# Point defects in crystals that contain sulfur: calculated maximum shift of a host atom, defect formation energy and gap between filled and empty levels

Below are calculated values of the maximum shift of a host atom, defect formation energy and gap between filled and empty levels for 10 point defects in crystals that contain sulfur. The method is LDA, and the program is SIESTA.

| crystal | crystal structure | defect | max. shift of a host atom (Å) | defect formation energy (eV) | gap between filled and empty levels (eV) |
|---|---|---|---|---|---|
| TiS2 | CdI2 type | S interstitial, +1% biaxial strain in the (0001) plane, cell of 28 atoms | 1.0 | 3.788 | 0.00 |
| Ge2SnS3 | P3m1 | Ge vacancy (site 2 of 2), cell of 23 atoms | 0.2 | 0.713 | 0.00 |
| Hg2SeS | P3m1 | Se vacancy, −0.75% biaxial strain in the (0001) plane, cell of 35 atoms | 0.7 | 3.103 | 0.00 |
| Zn5CdTe3S3 | P3m1 | Zn vacancy (site 5 of 5), cell of 35 atoms | 0.9 | 2.384 | 0.00 |
| LiZnPS4 | I-4 | Li interstitial, cell of 36 atoms | 0.2 | -0.563 | 0.00 |
| ZrSn3S8 | C2/m | H interstitial, cell of 25 atoms | 0.1 | -0.288 | 0.00 |
| HgS | wurtzite | Hg-on-S antisite, cell of 36 atoms | 0.7 | 3.601 | 0.12 |
| CrCuS2 | R3m | S-on-Cu antisite, +3% biaxial strain in the (0001) plane, cell of 28 atoms | 0.5 | 0.629 | 0.15 |
| HfS2 | CdI2 type | S interstitial, −1% biaxial strain in the (0001) plane, cell of 28 atoms | 1.0 | 4.218 | 0.74 |
| Zn4SeS3 | P3m1 | S vacancy (site 3 of 3), cell of 31 atoms | 0.8 | 4.561 | 0.92 |

The maximum shift of a host atom and the defect formation energy tend to rise together. Where the maximum shift of a host atom is larger, the defect formation energy is mostly higher too. Compare the S interstitial in TiS2 with the S vacancy in Zn4SeS3. The maximum shift of a host atom is larger for the S interstitial in TiS2 (1.0 Å) than for the S vacancy in Zn4SeS3 (0.8 Å). Still, the defect formation energy of the S interstitial in TiS2 is lower, at 3.788 eV against 4.561 eV. The defect energies assume exchange of atoms with the pure elements. The defects are neutral.